The table below lists 7 films that contain nickel with their work function and density of states near the Fermi level, all calculated with vdW-DF2 in SIESTA. The crystal structures were not relaxed with the same method. That step had already been done with PBE.

| crystal | crystal structure | film | work function (eV) | DOS within 0.2 eV of the Fermi level (states/eV per atom) |
|---|---|---|---|---|
| Ni3Sb(100) | Pmmn | 8.6 Å | 4.54 | 0.98 |
| TiNiSi2(100) | Pmn2_1 | 5.7 Å | 4.40 | 0.73 |
| InNiAuSn(11-20) | P3m1 | 8.4 Å | 4.38 | 0.59 |
| ZnNi(110) | P4/mmm | 7.7 Å | 4.36 | 0.46 |
| TiAl2CoNi2(11-20) | P3m1 | 8.2 Å | 4.34 | 0.75 |
| FeNi(110) | P4/mmm | 8.9 Å | 4.31 | 0.86 |
| TaAl2Ni(100) | I-4m2 | 7.6 Å | 3.92 | 0.83 |

For this set of crystals, the work function and the density of states near the Fermi level vary without any clear link between them. The work function ranges from 3.92 eV for TaAl2Ni(100) up to 4.54 eV for Ni3Sb(100). Although ZnNi(110) and TiAl2CoNi2(11-20) share nearly the same work function, 4.36 eV and 4.34 eV, they differ clearly in density of states near the Fermi level, which is 0.46 states/eV per atom for ZnNi(110) and 0.75 states/eV per atom for TiAl2CoNi2(11-20).